### A table of crystals of space group Pm that contain phosphorus with their lattice parameter b and density

In the table, 10 crystals of space group Pm that contain phosphorus appear with their lattice parameter b and density. Each value was calculated with LDA in SIESTA. The calculations said nothing about whether every one of these crystals can be synthesised. Some are known only as predictions.

```
crystal,b (Å),density (g/cm³)
GaInAsP,4.07,5.061
AuB3P3,4.02,4.768
FeNiBP,3.18,7.011
Ru3Mo3P2,2.93,9.805
Cr3Ru3P2,2.79,8.854
Ga2Sb2As3P,3.90,5.218
ZrHfIrP,3.73,11.942
ZrHfCoP,3.56,9.588
Ga2In2SbAsP2,4.13,5.225
AlInAsP,4.07,4.313
```

The table showed a tendency for the density to be lower in crystals whose lattice parameter b was larger. For ZrHfIrP compared with Cr3Ru3P2, the tendency was reversed. The lattice parameter b was 3.73 Å against 2.79 Å, while the density was 11.942 g/cm³ against 8.854 g/cm³, so ZrHfIrP had the larger lattice parameter b and still the higher density.